Crystals of three elements: minimum direct gap and volume per atom from calculation

Each of the 11 crystals of three elements in this table has its minimum direct gap and volume per atom from an AM05 calculation run in VASP 6.6.1.

\begin{tabular}{lrr}
\hline
crystal & minimum direct gap (eV) & volume per atom (Å³) \\
\hline
BC2N (Pmm2) & 1.8 & 5.82 \\
AlGaO3 (R3c) & 4.1 & 9.11 \\
ScAlO3 (R3c) & 4.8 & 9.77 \\
HfTi3O8 (P-4m2) & 2.3 & 10.00 \\
TiSiO4 (I-4m2) & 2.3 & 10.09 \\
Be4S3O (P-43m) & 2.4 & 12.13 \\
SrMgO2 (P4/mmm) & 1.9 & 13.96 \\
Al3P2N (Imm2) & 0.2 & 16.46 \\
Ga3P2N (Imm2) & 0.4 & 16.78 \\
Pb2SeS (P4/mmm) & 0.2 & 27.37 \\
Ta3VS10 (Amm2) & 0.4 & 27.59 \\
\hline
\end{tabular}

Sorting the table by minimum direct gap reveals a broad trend: crystals with a larger minimum direct gap mostly have a smaller volume per atom. The rule does not hold for every pair. Be4S3O has a larger minimum direct gap than BC2N (2.4 eV against 1.8 eV), yet a larger volume per atom (12.13 Å³ against 5.82 Å³). Those that contain oxygen, 6 in all, reach a mean minimum direct gap of 3.0 eV, while the remaining crystals average 0.6 eV.